## Elastic constant C12, Poisson's ratio and density for crystals that contain tin, as calculated

We list below the elastic constant C12, Poisson's ratio and density of 6 crystals that contain tin. None of these numbers is measured: all come from PBEsol calculations run in VASP 6.6.1.

| crystal | C12 (GPa) | Poisson's ratio | density (g/cm³) |
|---|---|---|---|
| Ge3SnTe4 (R-3m) | 17 | 0.20 | 6.51 |
| Be2SiSnP4 (I-4) | 58 | 0.22 | 3.34 |
| KSnSb (P6_3mc) | 16 | 0.26 | 4.31 |
| Hf4Zn3SnO12 (Im-3) | 123 | 0.31 | 8.62 |
| Zr3Sn3N8 (R-3m) | 143 | 0.33 | 6.57 |
| LuCdSn (half-Heusler) | 51 | 0.43 | 8.76 |

As a rule of thumb, a higher density goes with a higher Poisson's ratio in this table, with some exceptions. One exception: Ge3SnTe4 has a higher density than Be2SiSnP4 (6.51 g/cm³ against 3.34 g/cm³), while its Poisson's ratio is lower (0.20 against 0.22). Ge3SnTe4 and Zr3Sn3N8 have nearly the same density, 6.51 g/cm³ and 6.57 g/cm³, but clearly different Poisson's ratios: 0.20 and 0.33. The density is highest for LuCdSn, at 8.76 g/cm³, and lowest for Be2SiSnP4, at 3.34 g/cm³.